Density and maximum zone-centre phonon frequency without LO shift: calculated values for crystals of space group I4/mmm that contain silver

The table lists the density and maximum zone-centre phonon frequency without LO shift of 6 crystals of space group I4/mmm that contain silver, calculated with LDA in VASP 6.6.1.

```
crystal   density (g/cm³)  max. phonon at Γ, no LO shift (cm⁻¹)
Hf2Ag               13.36                                 163.1
SrZn2Ag2             7.18                                 195.1
Zr2Ag                8.03                                 204.0
Ti2Ag                7.04                                 301.3
SrAl2Ag2             5.64                                 313.8
KAg2BN2              5.81                                1687.3
```

- Crystals with a higher density tend to have a lower maximum zone-centre phonon frequency without LO shift.
- Compare Zr2Ag (density 8.03 g/cm³, maximum zone-centre phonon frequency without LO shift 204.0 cm⁻¹) with SrZn2Ag2 (density 7.18 g/cm³, maximum zone-centre phonon frequency without LO shift 195.1 cm⁻¹). The density is higher for Zr2Ag, but the maximum zone-centre phonon frequency without LO shift is higher, contrary to the tendency.
- The members of the series Ti2Ag 7.04 g/cm³, Zr2Ag 8.03 g/cm³, Hf2Ag 13.36 g/cm³ differ in a single element, taken from successive periods of one group. The density grows from each member to the next.
- Hf2Ag has the highest density in the table (13.36 g/cm³). The lowest density is found for SrAl2Ag2 (5.64 g/cm³).

With LDA, volumes tend to come out slightly too small, which makes the densities slightly too high.